**Calculated distance to the site's neighbours and maximum gap near the Fermi level for point defects in crystals that contain tungsten**

Below you will find 18 point defects in crystals that contain tungsten, each with its distance to the site's neighbours and maximum gap near the Fermi level as calculated in the unnamed plane-wave code with PBE+D3(BJ).

\begin{tabular}{lrrrr}
\hline
crystal & crystal structure & defect & mean distance to neighbours (Å) & max. gap near the Fermi level (eV) \\
\hline
WSeS & P3m1 & Bi-doped, cell of 36 atoms & 2.899 & 0.52 \\
WMoTe2Se2 & P3m1 & I-doped, cell of 24 atoms & 2.760 & 0.29 \\
WTeSe & Cm & Nb-doped, cell of 24 atoms & 2.713 & 0.66 \\
W2TeSe3 & P3m1 & As-doped, cell of 24 atoms & 2.559 & 0.71 \\
WTeS & R3m & As-doped, cell of 36 atoms & 2.548 & 0.41 \\
WS2 & R3m & As-doped, cell of 36 atoms & 2.544 & 0.81 \\
WSe2 & P6\_3/mmc & As-doped, −0.5\% biaxial strain in the (0001) plane, cell of 24 atoms & 2.534 & 0.65 \\
W2Se3S & P3m1 & Mo-doped, cell of 24 atoms & 2.476 & 0.77 \\
WMoS4 & P-6m2 & 11.1\% Sc, −0.5\% biaxial strain in the (0001) plane & 2.474 & 0.78 \\
WMo3Se3S5 & Cm & Re-doped, cell of 24 atoms & 2.458 & 0.60 \\
WMoSeS3 & P3m1 & Nb-doped, cell of 24 atoms & 2.444 & 0.54 \\
W2MoS6 & Cm & Ta-doped, cell of 36 atoms & 2.439 & 0.79 \\
W4Te3S5 & Cm & V-doped, cell of 24 atoms & 2.422 & 0.51 \\
W4Te3Se5 & Cm & P-doped, cell of 24 atoms & 2.412 & 0.31 \\
WMoSe4 & P-6m2 & S-doped, cell of 24 atoms & 2.411 & 0.79 \\
WMoSe2S2 & P3m1 & P-doped, −1.5\% biaxial strain in the (0001) plane, cell of 24 atoms & 2.394 & 0.45 \\
WMo3Se4S4 & Cm & 16.7\% V & 2.393 & 0.65 \\
W3MoS8 & Pmm2 & N-doped, cell of 24 atoms & 2.003 & 0.22 \\
\hline
\end{tabular}

The distance to the site's neighbours is largest for Bi-doped WSeS (2.899 Å) and smallest for N-doped W3MoS8 (2.003 Å). In this table the maximum gap near the Fermi level and the distance to the site's neighbours show no clear relation to each other.